# Calculated minimum direct gap and effective electron mass of crystals that contain oxygen

For 12 crystals that contain oxygen, the minimum direct gap and effective electron mass were calculated with MS2 using VASP. The results are collected in the following table. Structural relaxation was carried out separately, with r2SCAN, before the present calculations. The mean atomic mass listed in the table is not a calculated result. It follows directly from the chemical formula.

```
crystal      structure  minimum direct gap (eV)  mean atomic mass (u)  electron mass (mₑ)
TlSbO3             R-3                      1.2                  74.8                 0.7
InSbO4          P3_121                      2.1                  50.1                 0.3
RbSn2Sb3O12        R-3                      2.2                  48.9                 0.4
LaScTaNbO8          P2                      4.0                  48.8                 2.1
TaNb2AsO10          Pm                      2.5                  43.0                 1.0
InAsO4          P3_121                      2.9                  42.3                 0.4
RbSn2As3O12        R-3                      3.1                  41.1                 0.4
SiGeSn2O8          I-4                      2.1                  38.8                 0.2
InPO4           P3_121                      3.6                  35.0                 0.5
InNO4           P3_121                      2.6                  32.1                 0.3
Y2Si2O7           C2/m                      5.2                  31.5                 0.5
Al2O3             R-3c                      6.8                  20.4                 0.4
```

In most cases, a crystal with a larger minimum direct gap has a lower mean atomic mass. The tendency does not hold for LaScTaNbO8 and SiGeSn2O8. Although the minimum direct gap of LaScTaNbO8 is larger (4.0 eV, compared with 2.1 eV), its mean atomic mass of 48.8 u is higher than the 38.8 u of SiGeSn2O8. For the 3 entries that contain antimony, the minimum direct gap averages 1.8 eV. The remaining entries average 3.6 eV.